# Calculated work function and density of states near the Fermi level for films that contain lanthanum

Let's start with the table. It has 11 films that contain lanthanum, and the work function and density of states near the Fermi level for each come from calculations with PBEsol in Quantum ESPRESSO 7.5.

```
crystal,crystal structure,film,work function (eV),DOS within 0.2 eV of the Fermi level (states/eV per atom)
SrLa(11-20),–,"8 Å, Sr at the surface",2.7,1.84
La2ScAg3(110),–,"7 Å, La at the surface",2.7,1.19
LaScGe(100),I4/mmm,4.3 Å,2.9,1.22
LaCd(110),–,"11 Å, Cd at the surface",3.0,1.14
LaZn2(110),Imma,7.9 Å,3.2,0.76
LaY(0001),–,"11 Å, La at the surface",3.2,1.89
CaLaCd2(110),–,"11 Å, Ca at the surface",3.2,0.77
CaLa2YCd4(110),–,"11 Å, Y at the surface",3.4,1.00
LaMg3(110),Fm-3m,10.5 Å,3.6,0.72
La3ZrSi4(001),–,"12 Å, Zr at the surface",3.9,1.02
LaCu2Si2(100),I4/mmm,8.2 Å,3.9,0.49
```

If you sort by work function, the density of states near the Fermi level mostly goes down, so a larger work function tends to come with a lower density of states near the Fermi level. Against the trend, LaY(0001) has a larger work function than La2ScAg3(110), 3.2 eV against 2.7 eV, and a density of states near the Fermi level that is higher, 1.89 states/eV per atom against 1.19 states/eV per atom.